# Manganese-doped crystals that contain oxygen and their change in volume per atom and distance to the site's neighbours

We calculated the change in volume per atom and distance to the site's neighbours of 12 manganese-doped crystals that contain oxygen with PBEsol. The runs were done in VASP 6.6.1. The table shows the results.

| crystal | crystal structure | defect | change in volume (%) | mean distance to neighbours (Å) |
|---|---|---|---|---|
| Sc2SnPbO6 | R3 | Mn-doped, cell of 30 atoms | -1.62 | 2.0405 |
| CuRhO2 | R-3m | Mn-doped, cell of 28 atoms | -0.82 | 2.0135 |
| NaFeO2 | P4_12_12 | Mn-doped, cell of 32 atoms | -0.72 | 1.8128 |
| FeBO3 | R-3c | Mn-doped, cell of 40 atoms | -0.57 | 1.9347 |
| AgSbO3 | Fd-3m | Mn-doped, cell of 40 atoms | -0.11 | 2.3939 |
| NaLiNb2O6 | R3 | Mn-doped, cell of 40 atoms | 0.18 | 2.2096 |
| ZnO | wurtzite | Mn-doped, cell of 36 atoms | 0.49 | 2.0109 |
| AlGaCu2O4 | P-3m1 | Mn-doped, cell of 32 atoms | 0.50 | 1.8861 |
| MgZn3O4 | P3m1 | Mn-doped, cell of 32 atoms | 0.56 | 2.0162 |
| AlCuO2 | R-3m | Mn-doped, cell of 28 atoms | 0.71 | 1.8895 |
| NaYCo4O8 | F-43m | Mn-doped, cell of 28 atoms | 0.84 | 1.9328 |
| LiInO2 | I4_1/amd | Mn-doped, cell of 32 atoms | 1.99 | 2.1766 |

The change in volume per atom is largest for Mn-doped LiInO2 (1.99 %) and smallest for Mn-doped Sc2SnPbO6 (-1.62 %). Knowing the change in volume per atom does not help to predict the distance to the site's neighbours in this set.